Crystals of space group Pm that contain nitrogen and their calculated mean nearest-neighbour distance and Young's modulus

For 7 crystals of space group Pm that contain nitrogen we calculated the mean nearest-neighbour distance and Young's modulus with r2SCAN, using the unnamed code, and the results are collected in the table below.

```
crystal	mean nearest-neighbour distance (Å)	Young's modulus (GPa)
Y3AlN4	2.09	114.79
YMgGaSnN4	2.04	129.99
MgScGaSnN4	2.01	164.20
AlIn3N4	2.02	179.15
Sc3AlN4	2.03	187.56
Si3GeSn2N8	1.79	188.21
Ga3AlN4	1.92	296.60
```

- The largest mean nearest-neighbour distance in the table belongs to Y3AlN4, at 2.09 Å, while Si3GeSn2N8 has the smallest, at 1.79 Å.
- The Young's modulus tends to run against the mean nearest-neighbour distance, being lower for most crystals whose mean nearest-neighbour distance is larger.
- A counterexample is Sc3AlN4, whose mean nearest-neighbour distance (2.03 Å) is larger than that of MgScGaSnN4 (2.01 Å) but whose Young's modulus (187.56 GPa) is higher than the value for MgScGaSnN4 (164.20 GPa).

Calculations of this kind do not show whether all of these crystals can be made, and some of them exist only on paper.